## Formation energy, mean nearest-neighbour distance and density, calculated for crystals that contain carbon

This table holds calculated formation energy, mean nearest-neighbour distance and density for 11 crystals that contain carbon. The method was SevenNet-l3i5+D3(BJ), and the program was SevenNet. The mean atomic mass column follows directly from each formula.

```
crystal	structure	formation energy (eV/atom)	mean atomic mass (u)	mean nearest-neighbour distance (Å)	density (g/cm³)
SiC2N4	Pm	0.136	15.4	1.497	3.472
H8Se3C16	P2_12_12_1	0.107	16.2	1.269	2.422
Si5PbC6	P31m	0.050	35.0	1.902	5.196
H8SeC9	P2_1/c	-0.033	10.8	1.207	1.741
Si5SnC6	P3m1	-0.049	27.6	1.898	4.097
Si4GeC5	R3m	-0.165	24.5	1.891	3.826
Sn3CO8	R3m	-0.945	41.3	1.685	2.981
SiC3O8	C2	-1.324	16.0	1.394	3.002
CdCO3	R-3c	-1.394	34.5	1.502	4.862
Na3LiC2O6	P-6m2	-1.756	16.3	1.680	2.253
Si3CO8	C2	-2.305	18.7	1.527	2.659
```

A larger mean nearest-neighbour distance tends to go with a higher mean atomic mass, though not without exceptions. SiC2N4 and H8Se3C16 go against this tendency. The mean nearest-neighbour distance of SiC2N4 is 1.497 Å and that of H8Se3C16 is 1.269 Å, but the mean atomic mass of SiC2N4, 15.4 u, is lower than that of H8Se3C16, 16.2 u. The tendency likewise fails for Si5SnC6 against Sn3CO8: a larger mean nearest-neighbour distance (1.898 Å against 1.685 Å) goes with a lower mean atomic mass (27.6 u against 41.3 u). The largest mean nearest-neighbour distance is that of Si5PbC6, at 1.902 Å, and the smallest is that of H8SeC9, at 1.207 Å. For CdCO3 and Si3CO8 the mean nearest-neighbour distances are nearly equal, 1.502 Å and 1.527 Å, while the mean atomic masses differ clearly, 34.5 u and 18.7 u.